Calculated volume per atom, Young's modulus, bulk modulus and minimum optical phonon frequency for crystals that contain arsenic

Below you will find 11 crystals that contain arsenic. Their volume per atom, Young's modulus, bulk modulus and minimum optical phonon frequency were calculated with SevenNet-0, and SevenNet was the program used.

```
crystal              volume per atom (Å³)  Young's modulus (GPa)  bulk modulus (GPa)  min. optical phonon at Γ (cm⁻¹)
ZnInNiAs (P3m1)                    17.912                     38                82.3                            94.25
Nb4AsP3 (C2)                       16.696                    166               166.3                            92.59
AlInSbAs (P3m1)                    29.911                     46                48.2                            55.91
AlBSbAs (Pm)                       20.551                     72                68.6                            54.99
Ga5Sb4As (Imm2)                    28.679                     46                43.1                            43.68
In6AsP5 (P-4m2)                    26.870                     72                56.0                            39.50
AlIn2SbAs2 (P3m1)                  29.609                     43                46.2                            34.86
In7As6P (R3m)                      29.114                     46                42.3                            21.94
Ti5SnAs6 (C2/m)                    18.315                    103               100.7                            21.71
Rb2NbAsP (Immm)                    30.636                     43                36.0                            12.95
Tl2Ag2AsCl (Pmn2_1)                28.593                     14                24.2                            12.07
```

Looking down the column, ZnInNiAs has the highest minimum optical phonon frequency in the table (94.25 cm⁻¹), while Tl2Ag2AsCl has the lowest (12.07 cm⁻¹). One trend stands out: when the minimum optical phonon frequency is higher, the bulk modulus is in most cases higher too.

Looking closely, AlInSbAs and Ti5SnAs6 do not fit the pattern. The minimum optical phonon frequency is 55.91 cm⁻¹ for AlInSbAs and 21.71 cm⁻¹ for Ti5SnAs6, while the bulk modulus is 48.2 GPa for AlInSbAs and 100.7 GPa for Ti5SnAs6, so the bulk modulus of AlInSbAs is lower. Even with almost the same minimum optical phonon frequency, 21.94 cm⁻¹ for In7As6P and 21.71 cm⁻¹ for Ti5SnAs6, these two crystals differ clearly in bulk modulus, at 42.3 GPa and 100.7 GPa.